Mean nearest-neighbour distance, maximum atomic spin moment and surface energy of films with (110) faces

For 7 films with (110) faces, the mean nearest-neighbour distance, maximum atomic spin moment and surface energy were calculated with PBEsol using GPAW. The results are collected in the following table.

\begin{tabular}{lrrrrr}
\hline
crystal & crystal structure & film & mean nearest-neighbour distance (Å) & max. spin moment of an atom (μB) & surface energy (J/m²) \\
\hline
TiInF4(110) & P-43m & 7.2 Å & 1.942 & 0.777 & 0.04 \\
Fe3Co2Ni(110) & P4/mmm & 6.0 Å & 2.382 & 2.869 & 2.42 \\
TiVSi4(110) & F222 & 6.0 Å & 2.442 & 1.045 & 2.64 \\
TiCu2Au(110) & P4/mmm & 8.9 Å & 2.582 & 0.211 & 1.49 \\
MnZn2Au(110) & P4/mmm & 5.9 Å & 2.632 & 3.380 & 1.45 \\
TiMnGa2(110) & Pmmm & 4.4 Å & 2.636 & 2.977 & 1.54 \\
MnAu2(110) & I4/mmm & 7.1 Å & 2.735 & 3.889 & 1.21 \\
\hline
\end{tabular}

The largest maximum atomic spin moment in the table belongs to MnAu2(110) (3.889 μB), whereas the smallest maximum atomic spin moment is found for TiCu2Au(110) (0.211 μB). In general, the maximum atomic spin moment is larger where the mean nearest-neighbour distance is larger.

A counterexample is provided by TiCu2Au(110) and Fe3Co2Ni(110). The former has the larger mean nearest-neighbour distance, 2.582 Å as opposed to 2.382 Å, but the smaller maximum atomic spin moment, 0.211 μB as opposed to 2.869 μB. Separating out the 3 crystals that contain manganese gives a mean maximum atomic spin moment of 3.415 μB for this subset and 1.226 μB for the others.